Using the unnamed code with r2SCAN+D3(BJ)-ATM, we calculated the mean nearest-neighbour distance and formation energy of 8 crystals that contain titanium. Here are the numbers.

```
crystal      structure  mean nearest-neighbour distance (Å)  formation energy (eV/atom)
TiNb2SnS8         P3m1                                 2.48                       −1.14
Ti3Br2Cl4F6       C2/m                                 2.07                       −2.66
ZrTiSe3S3           Pm                                 2.39                       −1.22
TiNbSi3Ge         C222                                 2.56                       −0.51
SrTiO3             R-3                                 2.00                       −3.37
HfTiO4          I4_1md                                 1.97                       −3.54
ZrHfTi2O8           Cm                                 1.91                       −3.52
ZrTiO4           I-4m2                                 1.98                       −3.50
```

For the formation energy, the range runs from −3.54 eV/atom for HfTiO4 up to −0.51 eV/atom for TiNbSi3Ge. Crystals with a larger mean nearest-neighbour distance tend to have a higher formation energy as well, though not in every case. For HfTiO4 against ZrHfTi2O8 it works the other way: the larger mean nearest-neighbour distance belongs to HfTiO4 (1.97 Å against 1.91 Å), but the formation energy of HfTiO4 is lower (−3.54 eV/atom against −3.52 eV/atom).